The formation energy and mean nearest-neighbour distance of 17 crystals of space group Fm-3m were obtained from PBEsol calculations run in the unnamed plane-wave code, and the results are tabulated here. The mean atomic mass in the table was not a result of the calculations but followed from the formula.

```
crystal     formation energy (eV/atom)  mean atomic mass (u)  mean nearest-neighbour distance (Å)
La2ZrFeS6                      -1.4908                 61.72                                2.430
LiOsPb2O6                      -1.2806                 70.76                                2.073
AlCu3                          -0.1804                 54.41                                2.498
Cs2InAgI6                      -1.0543                124.99                                3.169
InPt7                          -0.1850                185.05                                2.796
KBaTa2O6                       -2.9004                 63.43                                2.181
WTeO6                          -1.4891                 50.93                                1.889
ZrNbF6                         -2.9545                 37.26                                2.064
WSeO6                          -1.1692                 44.85                                1.776
K3Bi                           -0.3676                 81.57                                3.702
Cs2ZrF6                        -3.4110                 52.34                                2.288
Ba2LiRuO6                      -2.0024                 47.87                                2.093
Ba2MgTeO6                      -2.3782                 52.26                                2.145
Cs2InAgCl6                     -1.4548                 70.12                                2.773
Rb2SnI6                        -1.0720                116.78                                3.128
TiCoF6                         -2.7514                 27.60                                1.887
Ba2LaTaO6                      -3.1375                 69.05                                2.237
```

In most cases, a larger mean nearest-neighbour distance went with a higher mean atomic mass. The tendency did not hold for AlCu3 and LiOsPb2O6. AlCu3 had a mean nearest-neighbour distance of 2.498 Å and a mean atomic mass of 54.41 u, while LiOsPb2O6 had 2.073 Å and 70.76 u, so the larger mean nearest-neighbour distance came with the lower mean atomic mass. The mean nearest-neighbour distance of InPt7, 2.796 Å, was close to that of Cs2InAgCl6, 2.773 Å. Their mean atomic masses differed clearly, however: 185.05 u against 70.12 u.

These calculations did not establish that all of the crystals can be made. Some of them have been described only on paper.